Crystals of two elements: minimum direct gaps

Calculations with LDA in GPAW with local orbitals provided the minimum direct gaps of 16 crystals of two elements, which are summarized in the table below. The crystal structures used here had been relaxed beforehand with r2SCAN+D3(BJ). Only the mean atomic mass is not a calculated quantity here. It is fixed by the formula.

| crystal | minimum direct gap (eV) | mean atomic mass (u) |
|---|---|---|
| InSe (P-6m2) | 0.2 | 96.90 |
| InS (R3m) | 0.6 | 73.44 |
| HgTe (P3_221) | 0.7 | 164.09 |
| GaSe (P6_3mc) | 0.7 | 74.35 |
| GaSe (P-6m2) | 0.7 | 74.35 |
| HgSe (P3_221) | 0.8 | 139.78 |
| WS3 (P4/ncc) | 0.9 | 70.00 |
| BiS2 (C2/m) | 1.2 | 91.03 |
| HfSe2 (CdI2 type) | 1.3 | 112.14 |
| HgS (P3_221) | 1.3 | 116.33 |
| MoS2 (P6_3/mmc) | 1.6 | 53.36 |
| SnS2 (Ibam) | 2.0 | 60.94 |
| P4S5 (P2_1/m) | 2.2 | 31.58 |
| RuO4 (C2/c) | 2.2 | 33.01 |
| H2Se (P4_2nm) | 3.4 | 27.00 |
| BeCl2 (Ibam) | 6.4 | 26.64 |

There is a general tendency for the minimum direct gap to be smaller in crystals whose mean atomic mass is higher. Against this trend, HgS has a higher mean atomic mass than InS (116.33 u versus 73.44 u), and still the minimum direct gap of HgS is larger: 1.3 eV against 0.6 eV.